## Calculated elastic constant C44, longitudinal speed of sound and lattice parameter a of crystals with the rock-salt structure

In this table you will find 12 crystals with the rock-salt structure. I computed their elastic constant C44, longitudinal speed of sound and lattice parameter a with PBEsol, running VASP.

| crystal | C44 (GPa) | longitudinal speed of sound (km/s) | a (Å) |
|---|---|---|---|
| CrC | 99 | 8.377 | 4.04 |
| GeC | 136 | 6.968 | 4.34 |
| ZrB | 55 | 6.963 | 4.86 |
| NiS | 31 | 6.208 | 4.65 |
| LaN | 70 | 5.623 | 5.25 |
| YAs | 39 | 5.201 | 5.75 |
| MnS | 35 | 5.113 | 4.95 |
| GdP | 41 | 4.863 | 5.65 |
| CdSe | 25 | 3.972 | 5.64 |
| InSe | 13 | 3.486 | 5.81 |
| KBr | 5 | 3.067 | 6.56 |
| HgTe | 16 | 2.920 | 6.01 |

Where the longitudinal speed of sound is higher, the lattice parameter a is mostly smaller. Compare YAs and CdSe. The longitudinal speed of sound is 5.201 km/s for YAs and 3.972 km/s for CdSe, the lattice parameter a 5.75 Å and 5.64 Å. Here the crystal with the higher longitudinal speed of sound has the larger lattice parameter a, contrary to the trend.